## Electron affinity, mean nearest-neighbour distance and minimum direct gap calculated for films that contain indium

For 8 films that contain indium, the electron affinity, mean nearest-neighbour distance and minimum direct gap were calculated with r2SCAN using VASP and are given below.

| crystal | crystal structure | film | electron affinity (eV) | mean nearest-neighbour distance (Å) | minimum direct gap (eV) |
|---|---|---|---|---|---|
| GaInTe2(11-20) | R-3m | 4.3 Å | 4.69 | 2.8721 | 0.80 |
| Al3GaIn2As3P3(010) | Cm | 6.1 Å | 4.64 | 2.3929 | 0.88 |
| In2O3(0001) | R-3c | 9.8 Å | 4.62 | 2.0812 | 1.92 |
| AlInO3(11-20) | R3c | 5.2 Å | 4.48 | 1.9072 | 2.13 |
| InAgSe2(110) | I-42d | 6.4 Å | 4.16 | 2.5577 | 1.74 |
| InAs(110) | zinc blende | 10.7 Å | 4.14 | 2.6303 | 0.95 |
| TaInO4(001) | P2/c | 10.3 Å | 3.74 | 1.9419 | 3.27 |
| YScInN3(110) | I4mm | 9.4 Å | 2.57 | 2.2548 | 1.21 |

The minimum direct gap and the mean nearest-neighbour distance tend to run in opposite directions: a larger minimum direct gap usually comes with a smaller mean nearest-neighbour distance. InAgSe2(110) does not follow this tendency: its minimum direct gap is larger than that of Al3GaIn2As3P3(010) (1.74 eV compared with 0.88 eV), yet its mean nearest-neighbour distance is larger (2.5577 Å compared with 2.3929 Å). In this set, AlInO3(11-20) has the smallest mean nearest-neighbour distance, 1.9072 Å, and GaInTe2(11-20) the largest, 2.8721 Å.